## Calculated Poisson's ratio, elastic constant C12 and volume per atom for crystals of space group Im-3m

UPET 0.3.1 was used with PET-OMAD-S to calculate Poisson's ratio, elastic constant C12 and volume per atom. The calculations cover 9 crystals of space group Im-3m. The table below gives the results.

| crystal | Poisson's ratio | C12 (GPa) | volume per atom (Å³) |
|---|---|---|---|
| TaW7 | 0.324 | 209 | 15.904 |
| Ta7W | 0.437 | 175 | 17.349 |
| Zr4Pt7Ge6 | 0.388 | 150 | 16.516 |
| Nb7Au | 0.359 | 134 | 17.355 |
| K3W4O12 | 0.255 | 80 | 12.415 |
| Cd7Pt3 | 0.412 | 74 | 20.597 |
| Zn7Pt3 | 0.447 | 74 | 16.578 |
| AgSe3 | 0.376 | 40 | 20.401 |
| AgTe3 | 0.343 | 29 | 27.369 |

Sorting by elastic constant C12 gives a rough picture of the volume per atom. Crystals with a higher elastic constant C12 mostly have a smaller volume per atom. Compare Ta7W with K3W4O12. The elastic constant C12 is 175 GPa for Ta7W and 80 GPa for K3W4O12, so it is higher for Ta7W. The volume per atom is 17.349 Å³ for Ta7W and 12.415 Å³ for K3W4O12, which is larger for Ta7W. Consider the 3 crystals that contain tungsten. Their volume per atom averages 15.223 Å³. The remaining crystals average 19.803 Å³. Of all crystals in the table, AgTe3 has the largest volume per atom, with 27.369 Å³. K3W4O12 has the smallest, with 12.415 Å³.